Bulk modulus, shear modulus and minimum optical phonon frequency of crystals of space group Cm that contain lead

For 6 crystals of space group Cm that contain lead, we collect here the bulk modulus, shear modulus and minimum optical phonon frequency as obtained from PBE calculations carried out in the unnamed plane-wave code.

```
crystal      bulk modulus (GPa)  shear modulus (GPa)  min. optical phonon at Γ (cm⁻¹)
CdPb4Te2Se3                42.5                 13.4                            25.93
GePb4Te2Se3                31.4                 10.5                            29.53
Zn3PbTe2SeS                36.0                 13.5                            33.37
Na2Au2GePb                 41.8                 15.3                            38.80
Si5Sn2Pb                   56.9                 34.6                            43.05
Si2Ge3Pb                   55.0                 36.6                            47.02
```

On the whole, the shear modulus is higher where the minimum optical phonon frequency is higher, although the trend is not strict. Not every pair follows this pattern. Although GePb4Te2Se3 has a higher minimum optical phonon frequency than CdPb4Te2Se3, 29.53 cm⁻¹ versus 25.93 cm⁻¹, its shear modulus of 10.5 GPa is lower than that of CdPb4Te2Se3, which is 13.4 GPa. The highest shear modulus in the table belongs to Si2Ge3Pb (36.6 GPa), and the lowest to GePb4Te2Se3 (10.5 GPa).